This table summarises the mean nearest-neighbour distance and density of states near the Fermi level of 9 crystals that contain carbon. Each value comes from a PBEsol calculation run in VASP.

| crystal | structure | mean nearest-neighbour distance (Å) | DOS within 0.2 eV of the Fermi level (states/eV per atom) |
|---|---|---|---|
| Si2C | I4/mmm | 1.745 | 0.509 |
| GePb2C2 | R3m | 2.206 | 0.199 |
| Zr3Ta2C5 | P-6m2 | 2.292 | 0.554 |
| Zn3TeC | P3m1 | 2.262 | 0.188 |
| NbCr4C5 | R-3m | 2.045 | 0.743 |
| ZrHfSiC | R3m | 2.402 | 0.351 |
| Hf2TiCN2 | I4mm | 2.167 | 0.315 |
| NbSiC2 | P-3m1 | 2.011 | 0.197 |
| SiSnC2 | Pmm2 | 1.838 | 0.344 |

Sorting by mean nearest-neighbour distance does not bring the density of states near the Fermi level into any recognisable order. NbCr4C5 tops the table for density of states near the Fermi level with 0.743 states/eV per atom, while Zn3TeC comes last with 0.188 states/eV per atom.